## Screening of crystals of four elements: density, volume per atom and formation energy

Listed below are the density, volume per atom and formation energy of 10 crystals of four elements, as obtained from calculations at the PBEsol level with SIESTA.

| crystal | density (g/cm³) | volume per atom (Å³) | formation energy (eV/atom) |
|---|---|---|---|
| YSc3InN5 (Cm) | 5.6 | 12.160 | -1.77 |
| TaFePb2O6 (Pmm2) | 9.9 | 12.563 | -2.00 |
| ZrHfTa2O8 (C222) | 7.9 | 13.342 | -3.15 |
| Sr2ZrNbO6 (P4/mmm) | 5.6 | 13.578 | -3.26 |
| KYPdO3 (Imm2) | 5.7 | 13.709 | -2.11 |
| Ca2FeCl2O2 (I4/mmm) | 3.6 | 15.653 | -2.34 |
| GeSnCO (P3m1) | 5.8 | 15.656 | 0.12 |
| BaNaPdH3 (P6_3/mmc) | 4.8 | 15.690 | -0.54 |
| HfSi2GeO8 (P3m1) | 2.9 | 20.988 | -2.41 |
| MgGeSbAs (I2_12_12_1) | 4.3 | 28.322 | -0.11 |

MgGeSbAs shows the largest volume per atom in the set, 28.322 Å³, while the smallest volume per atom, 12.160 Å³, is found for YSc3InN5. On the whole, a larger volume per atom is accompanied by a lower density.

One departure from the trend concerns GeSnCO and YSc3InN5. With 15.656 Å³ against 12.160 Å³, GeSnCO has the larger volume per atom, but its density (5.8 g/cm³) is higher than that of YSc3InN5 (5.6 g/cm³). Since the mean atomic mass of GeSnCO, 54.84 u, exceeds that of YSc3InN5, 40.86 u, the density of GeSnCO is higher despite its larger volume per atom. The 3 crystals that contain germanium have a mean volume per atom of 21.655 Å³, compared with 13.814 Å³ for the remaining ones.